Given below are mean nearest-neighbour distance and density of 13 crystals that contain calcium, as calculated with r2SCAN using the unnamed code.

| crystal | mean nearest-neighbour distance (Å) | density (g/cm³) |
|---|---|---|
| Ca2Ti2S3O3 (Fmm2) | 2.1162 | 3.317 |
| Ba2CaTi4PbO12 (Fmm2) | 2.0202 | 5.999 |
| CaMgC2O6 (R-3) | 1.4740 | 2.877 |
| CaO (rock salt) | 2.3975 | 3.379 |
| SrCaF4 (P4/nmm) | 2.4197 | 3.814 |
| CaCdC2O6 (R-3) | 1.4946 | 3.812 |
| Ca2Zr2S3O3 (Fmm2) | 2.2514 | 3.747 |
| Ca2Ti2S5O (Fmm2) | 2.3251 | 3.137 |
| CaF2 (P6_3/mmc) | 2.3627 | 3.599 |
| CaCdO2 (P4/mmm) | 2.3686 | 5.735 |
| CaCuO2 (P4/mmm) | 2.0589 | 4.845 |
| Ca2Hf2S3O3 (Fmm2) | 2.2497 | 5.459 |
| Ca3V2O7 (I4/mmm) | 2.0138 | 4.082 |

The mean nearest-neighbour distance and the density vary independently of each other in this set, as far as can be seen.